### Effective electron mass and band gap of crystals of space group I-4

For 6 crystals of space group I-4, we calculated the effective electron mass and band gap with PBEsol+D3, using SIESTA, and collect the results here.

```
crystal    electron mass (mₑ)  band gap (eV)
Zn5Te4Se                 0.09          1.360
In2HgTe4                 0.05          0.511
In2HgSe4                 0.06          0.490
GaAg2BSe4                0.11          1.078
GaAg2BTe4                0.09          0.975
In2HgS4                  0.14          1.103
```

As the effective electron mass rises, the band gap mostly rises too, though not in every case. GaAg2BSe4 runs against this trend: its effective electron mass is larger than that of Zn5Te4Se (0.11 mₑ against 0.09 mₑ), yet its band gap, at 1.078 eV, is smaller than the 1.360 eV of Zn5Te4Se. Of all entries, Zn5Te4Se has the largest band gap, at 1.360 eV, and In2HgSe4 the smallest, at 0.490 eV.